**Crystals of three elements: minimum optical phonon frequency, maximum zone-centre phonon frequency without LO shift and volume per atom**

For 9 crystals of three elements, the table gives the minimum optical phonon frequency, maximum zone-centre phonon frequency without LO shift and volume per atom that MACE-MPA-0 calculations in MACE 0.3.16 yield.

```
crystal,structure,min. optical phonon at Γ (cm⁻¹),"max. phonon at Γ, no LO shift (cm⁻¹)",volume per atom (Å³)
ScGaN2,R3m,98,560.98,13.227
FePtB,Fmmm,-56,514.52,10.824
Ta2Zn2O7,C2/m,-51,872.18,14.133
Cd2SiO4,I4/mmm,97,728.54,10.854
NbW3C4,P4/mmm,-92,622.65,10.774
BaWSb2,I4/mmm,-83,155.11,28.717
NbCo2Mo,Cmmm,55,233.86,13.653
CaSeO4,Cmcm,54,838.95,14.732
Zr3NiSi4,Pm,99,390.78,16.442
```

Knowing the minimum optical phonon frequency of a crystal in this table tells us little about its volume per atom. Of all entries, Zr3NiSi4 has the highest minimum optical phonon frequency, at 99 cm⁻¹, and NbW3C4 the lowest minimum optical phonon frequency, at −92 cm⁻¹. The table lists imaginary frequencies as negative numbers. Any such value shows that the structure, as given, is not stable.